The table lists the surface energy, work function and mean nearest-neighbour distance of 8 films with (0001) faces that contain silicon. All values were calculated with PBE in GPAW.

```
crystal         crystal structure    film  surface energy (J/m²)  work function (eV)  mean nearest-neighbour distance (Å)
TaSi2(0001)                P6_222  19.8 Å                    2.3                 4.2                               2.5922
NbSi2(0001)                P6_422  13.2 Å                    2.3                 4.0                               2.5842
VSi2(0001)                 P6_422   6.4 Å                    2.1                 4.1                               2.5010
MoSi2(0001)                P6_222   4.4 Å                    2.0                 4.2                               2.5167
TaSiGe(0001)               P3_212  11.2 Å                    2.0                 4.3                               2.5997
WSi2(0001)                 P6_422   8.9 Å                    1.9                 4.3                               2.4994
AlCo2Si2(0001)              P-3m1  13.9 Å                    1.6                 5.0                               2.3198
Pt2Si3(0001)             P6_3/mmc   6.1 Å                    1.1                 4.2                               2.4269
```

Crystals with a larger mean nearest-neighbour distance tend to have a higher surface energy. The trend is not strict. An example against the trend is TaSiGe(0001). Its mean nearest-neighbour distance of 2.5997 Å exceeds the 2.5842 Å of NbSi2(0001). Its surface energy of 2.0 J/m² is nonetheless lower than that of NbSi2(0001), which is 2.3 J/m². The mean nearest-neighbour distance of TaSiGe(0001) is the largest in this set, at 2.5997 Å. At the other end, AlCo2Si2(0001) has a mean nearest-neighbour distance of 2.3198 Å.